# Computed shear modulus, formation energy, bulk modulus and effective hole mass of crystals that contain arsenic

Below are the shear modulus, formation energy, bulk modulus and effective hole mass of 13 crystals that contain arsenic. Every value was computed with PBEsol using the unnamed code.

```
crystal             shear modulus (GPa)  formation energy (eV/atom)  bulk modulus (GPa)  hole mass (mₑ)
Ba2ZnAsN (P2_1/m)                    24                       -0.80                46.7            0.27
Al4Sb3As (Amm2)                      31                       -0.18                57.1            0.20
Al2GaSb2As (Cm)                      33                       -0.20                58.4            0.14
Al2GaIn3As3P3 (Cm)                   35                       -0.28                67.9            0.13
Al4SbAs3 (Amm2)                      36                       -0.32                66.2            0.22
CaGaAsO (P6_3mc)                     38                       -1.64                67.5            0.21
Al4SbAsP2 (Pmm2)                     39                       -0.39                73.0            0.36
Al2Ga2SbAs2P (Cm)                    39                       -0.29                67.8            0.16
AlGa3SbAs2P (Cm)                     40                       -0.29                67.8            0.11
Zn2SiGeAs4 (I-4)                     42                       -0.15                71.6            0.11
Ga7As3P4 (R3)                        49                       -0.37                78.1            0.16
Ga5AsP4 (R3m)                        51                       -0.38                81.6            0.19
B6AsN5 (P31m)                       282                       -0.70               305.2            0.66
```

The formation energy ranges from -1.64 eV/atom for CaGaAsO up to -0.15 eV/atom for Zn2SiGeAs4. Broadly speaking, crystals whose effective hole mass is larger mostly have a lower formation energy. One exception is Al4Sb3As against AlGa3SbAs2P: Al4Sb3As has the larger effective hole mass (0.20 mₑ against 0.11 mₑ), yet its formation energy is higher, at -0.18 eV/atom compared with -0.29 eV/atom. Another counter-example: although Al4SbAsP2 has a larger effective hole mass than CaGaAsO (0.36 mₑ and 0.21 mₑ respectively), its formation energy is higher, at -0.39 eV/atom compared with -1.64 eV/atom. The mean formation energy is -0.28 eV/atom for the 7 crystals that contain aluminium and -0.67 eV/atom for all the others.

Calculations of this kind do not show whether all of these crystals can be made, and some of them exist only on paper.